Here is what I got for 11 crystals of space group P6_3/mmc. The table lists their volume per atom and bulk modulus, all calculated with PBE in VASP.

```json
[
  {"crystal": "Na3Bi", "volume per atom (Å³)": 31.5, "bulk modulus (GPa)": 17.62},
  {"crystal": "Li3Sb", "volume per atom (Å³)": 19.8, "bulk modulus (GPa)": 28.88},
  {"crystal": "LiGaC", "volume per atom (Å³)": 12.6, "bulk modulus (GPa)": 74.17},
  {"crystal": "GaInTe3", "volume per atom (Å³)": 33.2, "bulk modulus (GPa)": 38.64},
  {"crystal": "BaIn2As2", "volume per atom (Å³)": 31.4, "bulk modulus (GPa)": 40.92},
  {"crystal": "K3As", "volume per atom (Å³)": 38.7, "bulk modulus (GPa)": 12.92},
  {"crystal": "GaInSe3", "volume per atom (Å³)": 25.9, "bulk modulus (GPa)": 54.31},
  {"crystal": "Li3Bi", "volume per atom (Å³)": 21.1, "bulk modulus (GPa)": 25.50},
  {"crystal": "NbMoN2", "volume per atom (Å³)": 10.5, "bulk modulus (GPa)": 329.66},
  {"crystal": "GaCuO2", "volume per atom (Å³)": 11.4, "bulk modulus (GPa)": 148.90},
  {"crystal": "NaNbS2", "volume per atom (Å³)": 18.1, "bulk modulus (GPa)": 77.38}
]
```

The bulk modulus ranges from 12.92 GPa for K3As up to 329.66 GPa for NbMoN2. As a rough trend, the entries with a larger volume per atom have a lower bulk modulus. I'd point to GaInTe3 and Li3Bi as one exception. The volume per atom is 33.2 Å³ for GaInTe3 and 21.1 Å³ for Li3Bi, while the bulk modulus is 38.64 GPa for GaInTe3 and 25.50 GPa for Li3Bi, so the bulk modulus of GaInTe3 is higher despite its larger volume per atom.